# Exercise: defect formation energy and maximum gap near the Fermi level of point defects in crystals that contain sodium

This exercise uses calculated data for 10 point defects in crystals that contain sodium. The table gives defect formation energy and maximum gap near the Fermi level, obtained with r2SCAN in GPAW.

```
crystal,crystal structure,defect,defect formation energy (eV),max. gap near the Fermi level (eV)
Na3P,P6_3/mmc,"P vacancy, cell of 23 atoms",3.3,0.9
NaHO,P2_1/m,"H vacancy, cell of 23 atoms",2.7,2.3
NaSnSb,P6_3mc,"Sn-on-Na antisite, cell of 24 atoms",1.9,0.3
KNaCl2,P4/mmm,"K interstitial, cell of 33 atoms",1.9,5.5
NaSbTe2,R-3m,"Cu interstitial, cell of 29 atoms",1.4,0.8
Na2PtC2,P-3m1,"Pt vacancy, cell of 29 atoms",1.8,0.7
NaS,P6_3/mmc,"S-on-Na antisite (site 2 of 2), cell of 32 atoms",5.3,1.1
Na4HgP2,R-3m,"P interstitial, cell of 29 atoms",1.2,0.6
K2NaAlF6,Fm-3m,"K vacancy, cell of 39 atoms",7.4,8.3
NaCdSb,Pnma,"Cd vacancy, cell of 23 atoms",1.3,0.5
```

Of all the crystals, the K vacancy in K2NaAlF6 has the largest maximum gap near the Fermi level, with 8.3 eV. At the other end stands the Sn-on-Na antisite in NaSnSb, with 0.3 eV. There is a general trend between the defect formation energy and the maximum gap near the Fermi level. It is not strict, but a higher defect formation energy mostly means a larger maximum gap near the Fermi level. An exception to the trend: the P vacancy in Na3P has a higher defect formation energy than the K interstitial in KNaCl2 (3.3 eV against 1.9 eV), but a smaller maximum gap near the Fermi level (0.9 eV against 5.5 eV).

Two conventions apply. The defects are neutral. Their energies are for atoms exchanged with the pure elements.